Computed volume per atom and density of crystals of space group I4_1/amd

This table holds 10 crystals of space group I4_1/amd. Its columns give the volume per atom and density. All values came from PBE calculations in VASP 6.6.1.

```
crystal  volume per atom (Å³)  density (g/cm³)
RuSi4                    15.6              4.6
AlFe                     12.7              5.4
Mg2O                     13.9              2.6
ZnSnN2                   11.7              7.5
Lu                       30.5              9.5
Pb                       33.3             10.3
InP2                     27.6              3.5
Mg                       14.1              2.9
Na2Ga                    27.8              2.3
Rh                       15.6             11.0
```

Of all the crystals, Rh reached the highest density: 11.0 g/cm³. Na2Ga had the lowest density: 2.3 g/cm³. Density and volume per atom showed no clear relation in this table. The rule is simple. Take the mean atomic mass in u. Divide it by the volume per atom in Å³. Multiply by 1.6605 to get the density in g/cm³.